# Crystals with the zinc-blende structure: calculated volume per atom and band gap

Using N12 as implemented in VASP, we computed the volume per atom and band gap of 7 crystals with the zinc-blende structure. The table below summarizes these values. Unlike the other columns, the mean atomic mass comes from the formula rather than from the calculations.

| crystal | mean atomic mass (u) | volume per atom (Å³) | band gap (eV) |
|---|---|---|---|
| InN | 64 | 15.4 | 0.00 |
| InAs | 95 | 28.1 | 0.00 |
| GaSb | 96 | 28.6 | 0.00 |
| GaAs | 72 | 22.5 | 0.48 |
| CdSe | 96 | 28.5 | 0.58 |
| SrO | 52 | 21.3 | 2.62 |
| AlN | 20 | 10.1 | 3.23 |

- The mean atomic mass and the volume per atom largely move together, so a higher mean atomic mass mostly comes with a larger volume per atom.
- The trend does not hold for InN and SrO. Although the mean atomic mass of InN, 64 u, is higher than that of SrO, 52 u, its volume per atom is smaller, at 15.4 Å³ against 21.3 Å³.
- Of all the entries, GaSb reaches the largest volume per atom, 28.6 Å³, whereas AlN shows the smallest, 10.1 Å³.